Calculated mean nearest-neighbour distance and layer spacing of sheets that contain indium

Here we compare 9 sheets that contain indium in terms of their mean nearest-neighbour distance and layer spacing. The values were computed with SevenNet-l3i5+D3(BJ), using SevenNet.

| crystal | form | mean nearest-neighbour distance (Å) | layer spacing (Å) |
|---|---|---|---|
| In2NCl | 2 layers | 2.213 | 5.43 |
| InCuP2Se6 | 2 layers | 2.282 | 6.34 |
| Ga4In2SeS5 | 2 layers | 2.402 | 7.91 |
| GaInS2 | 4 layers | 2.436 | 7.91 |
| GaIn3S4 | 2 layers | 2.455 | 8.03 |
| InSiTe3 | 3 layers | 2.574 | 7.17 |
| In6Se5S | 2 layers | 2.631 | 8.41 |
| InTe | 3 layers | 2.830 | 8.79 |
| ScInTe3 | 3 layers | 2.888 | 9.83 |

In this set, no crystal exceeds ScInTe3 in mean nearest-neighbour distance (2.888 Å), and none falls below In2NCl (2.213 Å). On the whole, the layer spacing is larger in crystals whose mean nearest-neighbour distance is larger, although not in every case. Compare InSiTe3 with Ga4In2SeS5. Although InSiTe3 has the larger mean nearest-neighbour distance (2.574 Å versus 2.402 Å), its layer spacing of 7.17 Å is smaller than that of Ga4In2SeS5, which is 7.91 Å.